The minimum direct gap, ionisation energy and electron affinity of 9 films with (10-10) faces that contain germanium were calculated with PBEsol in GPAW, and the results are collected in the following table.

```
crystal         crystal structure              film  minimum direct gap (eV)  ionisation energy (eV)  electron affinity (eV)
K2GeF6(10-10)               P-3m1             4.9 Å                     5.94                    7.08                     1.2
GeSn(10-10)              wurtzite   3.7 Å, H-capped                     1.30                    4.82                     3.5
SiGe5C6(10-10)               P31m            14.3 Å                     0.79                    4.52                     4.2
GeC(10-10)               wurtzite   8.4 Å, H-capped                     2.63                    4.44                     1.8
Ge3Sn(10-10)                P-3m1   7.2 Å, H-capped                     0.62                    4.42                     3.8
SiGe(10-10)                P6_3mc  10.2 Å, H-capped                     0.66                    4.40                     3.8
SiGe3(10-10)               P6_3mc  13.7 Å, H-capped                     0.57                    4.31                     3.7
SiGe2Sn(10-10)             P6_3mc  14.3 Å, H-capped                     0.29                    4.28                     4.0
Ge(10-10)                P6_3/mmc  13.8 Å, H-capped                     0.51                    4.16                     3.7
```

- The ionisation energy is highest for K2GeF6(10-10), at 7.08 eV, and lowest for Ge(10-10), at 4.16 eV.
- There is a general tendency for the minimum direct gap to be larger in crystals whose ionisation energy is higher, even if not every pair follows it.
- A case that runs against it is GeSn(10-10), whose ionisation energy of 4.82 eV exceeds the 4.44 eV of GeC(10-10), while its minimum direct gap of 1.30 eV is smaller than the value for GeC(10-10), 2.63 eV.